## Calculated lattice parameter c, formation energy and mean nearest-neighbour distance of crystals with the wurtzite structure

For 10 crystals with the wurtzite structure I computed the lattice parameter c, formation energy and mean nearest-neighbour distance with r2SCAN. The calculations were carried out in VASP 6.6.1, and the table summarizes the results.

```json
[
  {"crystal": "SnC", "c (Å)": 5.8457, "formation energy (eV/atom)": 0.69, "mean nearest-neighbour distance (Å)": 2.187},
  {"crystal": "BiP", "c (Å)": 6.1183, "formation energy (eV/atom)": 0.25, "mean nearest-neighbour distance (Å)": 2.694},
  {"crystal": "TaAs", "c (Å)": 9.2266, "formation energy (eV/atom)": 0.22, "mean nearest-neighbour distance (Å)": 2.604},
  {"crystal": "SiSn", "c (Å)": 6.9914, "formation energy (eV/atom)": 0.16, "mean nearest-neighbour distance (Å)": 2.600},
  {"crystal": "HgTe", "c (Å)": 7.6294, "formation energy (eV/atom)": -0.19, "mean nearest-neighbour distance (Å)": 2.848},
  {"crystal": "GaSb", "c (Å)": 7.1297, "formation energy (eV/atom)": -0.22, "mean nearest-neighbour distance (Å)": 2.652},
  {"crystal": "PtSi", "c (Å)": 6.8297, "formation energy (eV/atom)": -0.42, "mean nearest-neighbour distance (Å)": 2.327},
  {"crystal": "CuF", "c (Å)": 6.7369, "formation energy (eV/atom)": -1.10, "mean nearest-neighbour distance (Å)": 1.910},
  {"crystal": "LaTe", "c (Å)": 9.5213, "formation energy (eV/atom)": -1.22, "mean nearest-neighbour distance (Å)": 3.102},
  {"crystal": "LiF", "c (Å)": 4.8064, "formation energy (eV/atom)": -3.19, "mean nearest-neighbour distance (Å)": 1.853}
]
```

The calculated lattice parameter c is smallest for LiF, with 4.8064 Å, and largest for LaTe, with 9.5213 Å. Crystals with a larger mean nearest-neighbour distance tend to have a larger lattice parameter c as well, although the trend is not strict. I find a departure from this tendency in BiP and SiSn. The mean nearest-neighbour distance is 2.694 Å for BiP and 2.600 Å for SiSn, so it is larger for BiP, yet the lattice parameter c of BiP, 6.1183 Å, is smaller than the 6.9914 Å of SiSn.